## Maximum zone-centre phonon frequency without LO shift and elastic constant C44 of crystals of three elements

Calculations with r2SCAN in the unnamed plane-wave code give the maximum zone-centre phonon frequency without LO shift and elastic constant C44 of the 13 crystals of three elements listed in the table below.

| crystal | structure | max. phonon at Γ, no LO shift (cm⁻¹) | C44 (GPa) |
|---|---|---|---|
| ThNa2F6 | P-62m | 461 | 27.89 |
| Y3CuN | Pm-3m | 375 | 38.26 |
| Nb2SnC | P6_3/mmc | 622 | 107.07 |
| TaVN | P3m1 | 573 | 107.19 |
| TiAlAg2 | P4/mmm | 241 | 77.69 |
| AlNiCu2 | F-43m | 319 | 126.27 |
| AgRhIr2 | P3m1 | 218 | 55.67 |
| Ti3AlC | Pm-3m | 693 | 94.67 |
| Ta4GeC3 | P-43m | 671 | 13.74 |
| Cu6PtAs | Fm-3m | 238 | 65.23 |
| GaCuO2 | R-3m | 726 | 32.65 |
| TaVC2 | P-3m1 | 654 | 162.68 |
| NbCo6W | P-6m2 | 312 | 128.01 |

For the crystals at hand, the maximum zone-centre phonon frequency without LO shift does not follow the elastic constant C44 in any recognisable way. The highest elastic constant C44 in the table belongs to TaVC2 (162.68 GPa), the lowest to Ta4GeC3 (13.74 GPa).